### Calculated longitudinal speed of sound, elastic constant C44, lattice parameter a and elastic constant C11 of crystals with the antifluorite structure

The table below lists the longitudinal speed of sound, elastic constant C44, lattice parameter a and elastic constant C11 of 14 crystals with the antifluorite structure, as calculated with MACE-MPA-0 in MACE 0.3.16.

| crystal | longitudinal speed of sound (km/s) | C44 (GPa) | a (Å) | C11 (GPa) |
|---|---|---|---|---|
| Mg2Pb | 3.2 | 16 | 6.9141 | 47.6 |
| Mg2Sn | 4.5 | 25 | 6.7744 | 67.9 |
| Mg2Ge | 5.6 | 32 | 6.3868 | 99.4 |
| Mg2Si | 6.8 | 30 | 6.3430 | 98.8 |
| Mg2Pt | 3.8 | 19 | 6.2556 | 104.9 |
| Rh2Bi | 3.7 | 22 | 6.1963 | 157.8 |
| Li2Se | 5.1 | 30 | 6.0497 | 67.3 |
| Al2Pt | 4.6 | 46 | 5.9327 | 152.6 |
| Al2Ru | 5.7 | 45 | 5.8746 | 149.6 |
| Al2Cu | 6.5 | 56 | 5.7870 | 161.5 |
| Rh2As | 5.6 | 65 | 5.7128 | 356.9 |
| Al2Co | 6.4 | 47 | 5.6232 | 167.8 |
| Co2P | 6.9 | 84 | 5.1451 | 382.7 |
| Li2O | 9.1 | 46 | 4.6630 | 191.2 |

The highest longitudinal speed of sound in the table is found for Li2O, at 9.1 km/s, and the lowest longitudinal speed of sound for Mg2Pb, at 3.2 km/s. On the whole, a higher longitudinal speed of sound is accompanied by a higher elastic constant C44, though some exceptions occur. Exceptions do occur. For Mg2Si, a longitudinal speed of sound of 6.8 km/s is found together with an elastic constant C44 of 30 GPa, and for Rh2As, a longitudinal speed of sound of 5.6 km/s together with an elastic constant C44 of 65 GPa. Thus Mg2Si has the higher longitudinal speed of sound, but its elastic constant C44 is lower. A second departure from the trend is seen for Mg2Ge and Al2Pt. Here the higher longitudinal speed of sound is held by Mg2Ge, at 5.6 km/s as opposed to 4.6 km/s, whereas its elastic constant C44 of 32 GPa is lower than the value of 46 GPa calculated for Al2Pt. For Mg2Si 6.8 km/s, Mg2Ge 5.6 km/s, Mg2Sn 4.5 km/s, Mg2Pb 3.2 km/s, the longitudinal speed of sound is seen to fall with each step down the group of the element that is varied. The crystals Mg2Si and Co2P have nearly the same longitudinal speed of sound (6.8 km/s and 6.9 km/s), yet their values of elastic constant C44 differ clearly: 30 GPa against 84 GPa.